## Change in volume per atom and distance to the site's neighbours across a set of point defects in crystals that contain nitrogen

Below are the change in volume per atom and distance to the site's neighbours of 7 point defects in crystals that contain nitrogen. All values were calculated with PBEsol using Quantum ESPRESSO.

| crystal | crystal structure | defect | change in volume (%) | mean distance to neighbours (Å) |
|---|---|---|---|---|
| Si3N4 | P6_3/m | 12.5% C | 2.628 | 1.84 |
| InBAsN | P3m1 | 11.1% S | 3.434 | 1.93 |
| YSc2N3 | Pmmm | Ti-doped, cell of 24 atoms | -4.160 | 2.16 |
| Sc3AlInN5 | I4mm | 10% C | 1.183 | 2.28 |
| AlN | rock salt | Se-doped, cell of 32 atoms | 8.384 | 2.29 |
| WN | WC type | 25% Sb | 10.599 | 2.36 |
| Ge3N4 | Fd-3m | 12.5% Cl | 11.987 | 2.50 |

On the whole, the change in volume per atom follows the distance to the site's neighbours upward, although some crystals may not fit the trend. The trend does not hold for Ti-doped YSc2N3 compared with Si3N4 with 12.5% C. With 2.16 Å against 1.84 Å, Ti-doped YSc2N3 has the larger distance to the site's neighbours, but its change in volume per atom of -4.160 % is smaller than that of Si3N4 with 12.5% C, which is 2.628 %. At the top end of the change in volume per atom column is Ge3N4 with 12.5% Cl (11.987 %), and at the bottom end is Ti-doped YSc2N3 (-4.160 %). Sc3AlInN5 with 10% C and Se-doped AlN have almost the same distance to the site's neighbours (2.28 Å and 2.29 Å), but their change in volume per atom differs clearly, 1.183 % against 8.384 %.